Calculated density of states near the Fermi level and work function of films with (100) faces that contain germanium

For 16 films with (100) faces that contain germanium, I calculated the density of states near the Fermi level and work function with r2SCAN, using GPAW. The values are collected below. The crystal structures had been relaxed with PBEsol before these calculations.

| crystal | crystal structure | film | DOS within 0.2 eV of the Fermi level (states/eV per atom) | work function (eV) |
|---|---|---|---|---|
| BaMg2Ge2(100) | – | 9 Å, Mg at the surface | 0.29 | 3.091 |
| Hf5Si2Ge3Te5(100) | – | 10 Å, Si at the surface | 0.29 | 4.481 |
| BaMgCdGe2(100) | – | 9 Å, Cd at the surface | 0.36 | 3.300 |
| PdPtSiGe(100) | Pmn2_1 | 7.2 Å | 0.37 | 4.751 |
| PdGe(100) | Pnma | 11.4 Å | 0.38 | 4.732 |
| Ti2Si3Ge(100) | C2 | 8.4 Å | 0.42 | 4.244 |
| ZrNiGe2(100) | Pmn2_1 | 7.8 Å | 0.42 | 4.090 |
| Ti2Ga3Ge3(100) | – | 8 Å, Ge at the surface | 0.44 | 4.341 |
| HfNiGe2(100) | Pmn2_1 | 7.8 Å | 0.49 | 4.216 |
| Hf2Ge2BiSb(100) | – | 8 Å, Bi at the surface | 0.52 | 4.047 |
| Hf2Ge2SbP(100) | – | 8 Å, P at the surface | 0.53 | 4.299 |
| Ti2SiGe(100) | C2/m | 6.5 Å | 0.59 | 3.613 |
| Re2SiGe(100) | P2_1 | 9.6 Å | 0.61 | 4.531 |
| CoGe(100) | – | 11 Å, Co at the surface | 0.62 | 4.523 |
| CoPdGe2(100) | Pmn2_1 | 5.1 Å | 0.63 | 4.604 |
| HfGeTe(100) | P4/nmm | 5.8 Å | 0.64 | 4.405 |

Within this table, knowing the work function of a crystal tells one little about its density of states near the Fermi level.